Density of states near the Fermi level and mean nearest-neighbour distance for a set of crystals that contain germanium

Listed: density of states near the Fermi level and mean nearest-neighbour distance of 10 crystals that contain germanium, computed with LDA in VASP 6.6.1.

```
crystal,structure,DOS within 0.2 eV of the Fermi level (states/eV per atom),mean nearest-neighbour distance (Å)
Ge3Sn,R3m,0.068,2.498
SiGe7,R3,0.171,2.414
LaAlGe,I4_1md,0.177,2.705
InGeSbSe4,I-4m2,0.217,2.751
Ni2Pt2Si3Ge,Pm,0.257,2.332
GePb9,R3m,0.260,2.881
Zn3GeTe,Pmmm,0.320,2.513
YGe2,P6/mmm,0.465,2.700
LaSiGe,P6_3/mmc,0.721,2.707
V3Ge,Pm-3n,1.511,2.401
```

The mean nearest-neighbour distance ranges from 2.332 Å for Ni2Pt2Si3Ge to 2.881 Å for GePb9. The mean nearest-neighbour distance and the density of states near the Fermi level vary independently of each other in this set, as far as can be seen. The mean nearest-neighbour distance of SiGe7 (2.414 Å) is close to that of V3Ge (2.401 Å). Their density of states near the Fermi level, however, is 0.171 states/eV per atom and 1.511 states/eV per atom respectively.